Listed are 9 crystals of space group P6_322 together with their lattice parameter a and formation energy. The values were calculated in Quantum ESPRESSO with PBEsol. While the other quantities are calculated, the mean atomic mass is fixed by the chemical formula.

\begin{tabular}{lrrr}
\hline
crystal & a (Å) & mean atomic mass (u) & formation energy (eV/atom) \\
\hline
CO2 & 4.078 & 15 & -0.79 \\
NbAl5 & 4.974 & 38 & -0.21 \\
TaAl5 & 4.978 & 53 & -0.16 \\
SiO2 & 5.059 & 20 & -2.87 \\
GeO2 & 5.140 & 35 & -1.63 \\
Nb3CN2 & 5.188 & 53 & -1.10 \\
Zr3O & 5.585 & 72 & -1.48 \\
SnO2 & 5.659 & 50 & -1.30 \\
Zr3C & 5.684 & 71 & -0.41 \\
\hline
\end{tabular}

For most pairs of crystals in the table, the one with the higher mean atomic mass also has the larger lattice parameter a. The tendency does not hold for NbAl5 and SiO2. With a mean atomic mass of 38 u, NbAl5 exceeds SiO2 (20 u) in this respect, but its lattice parameter a of 4.974 Å is smaller than that of SiO2, which is 5.059 Å. The same departure is seen for TaAl5 relative to GeO2: with 53 u against 35 u, TaAl5 has the higher mean atomic mass, and yet its lattice parameter a (4.978 Å) is smaller than that of GeO2 (5.140 Å). The largest lattice parameter a in the table belongs to Zr3C (5.684 Å), the smallest to CO2 (4.078 Å).